This brief records the distance to the site's neighbours, change in volume per atom and maximum gap near the Fermi level calculated for 17 point defects in crystals that contain sulfur. All values came from LDA calculations run in SIESTA 5.4.2.

| crystal | crystal structure | defect | mean distance to neighbours (Å) | change in volume (%) | max. gap near the Fermi level (eV) |
|---|---|---|---|---|---|
| ZnS | P6_3mc | 4.17% F | 2.18 | -0.65 | 1.404 |
| NbCu3S4 | P-43m | 25% P | 2.32 | -0.38 | 1.447 |
| WS2 | P6_3/mmc | Mo-doped, +2.4% biaxial strain in the (0001) plane, cell of 24 atoms | 2.42 | 0.01 | 0.504 |
| W4Se5S3 | Pm | 12.5% Ta | 2.49 | 0.38 | 0.516 |
| WMoSe2S2 | P-6m2 | Nb-doped, cell of 24 atoms | 2.44 | 0.55 | 0.570 |
| PtSnS4 | P2/m | 6.25% As, −2.25% biaxial strain in the (001) plane | 2.63 | 0.59 | 0.276 |
| CdS | zinc blende | As-doped, cell of 32 atoms | 2.53 | 0.64 | 0.873 |
| Cd2SeS | P3m1 | In-doped, −2.4% biaxial strain in the (0001) plane, cell of 36 atoms | 2.62 | 0.89 | 0.703 |
| ZrHf3S8 | C2/m | 12.5% Br | 2.72 | 1.17 | 0.346 |
| CuBiSCl2 | Cmcm | 16.7% Zn | 2.33 | 1.55 | 0.531 |
| TiSn3S8 | R-3m | Br-doped, cell of 24 atoms | 2.83 | 1.66 | 0.318 |
| CuInS2 | I-42d | Ag-doped, cell of 32 atoms | 2.46 | 1.68 | 0.238 |
| Zn3TeSeS | P3m1 | Sb-doped, cell of 24 atoms | 2.53 | 1.75 | 0.518 |
| TiSn3Se2S6 | Cm | P-doped, cell of 24 atoms | 2.54 | 2.16 | 0.220 |
| YBi2SbS6 | Cm | 8.33% Br | 3.06 | 2.82 | 0.729 |
| Mg3SeS2 | P3m1 | Te-doped, cell of 24 atoms | 2.70 | 3.23 | 2.440 |
| W2SeS3 | Pmm2 | 12.5% Sb | 2.55 | 4.38 | 0.357 |

Te-doped Mg3SeS2 had the largest maximum gap near the Fermi level, at 2.440 eV, and P-doped TiSn3Se2S6 the smallest, at 0.220 eV. In this set, the maximum gap near the Fermi level did not follow the change in volume per atom in any clear way. The 3 crystals that contain tin had a mean maximum gap near the Fermi level of 0.271 eV. The others had a mean of 0.798 eV.